Formation energy, density and volume per atom of crystals of three elements

Listed below are the formation energy, density and volume per atom of 7 crystals of three elements, as calculated with LDA in GPAW 26.7.0. Keep in mind that the mean atomic mass comes from the chemical formula, not from the calculations.

```
crystal	formation energy (eV/atom)	density (g/cm³)	volume per atom (Å³)	mean atomic mass (u)
Si3Ge2C (I-4m2)	0.29	4.00	16.7	40
LiScO2 (P4_12_12)	-3.13	2.83	12.3	21
Li2GeO3 (Cmc2_1)	-2.20	3.58	10.4	22
GeSeS (P3m1)	-0.24	5.07	20.1	61
V6BiN2 (P312)	-0.32	7.66	13.1	60
WMoGe (P3m1)	0.26	12.94	15.1	117
WTeS (P-6m2)	-0.50	9.42	20.2	114
```

Crystals with a higher mean atomic mass mostly have a larger volume per atom as well. WMoGe and GeSeS go against this tendency. With a mean atomic mass of 117 u, WMoGe is above GeSeS (61 u), while the volume per atom of WMoGe, 15.1 Å³, is smaller than that of GeSeS, 20.1 Å³.

Although GeSeS and V6BiN2 are close in mean atomic mass, at 61 u and 60 u, their volume per atom is quite different (20.1 Å³ and 13.1 Å³). The volume per atom is largest for WTeS (20.2 Å³) and smallest for Li2GeO3 (10.4 Å³). Keep in mind that volumes from LDA tend to be slightly smaller than measured ones, which makes the densities slightly too high.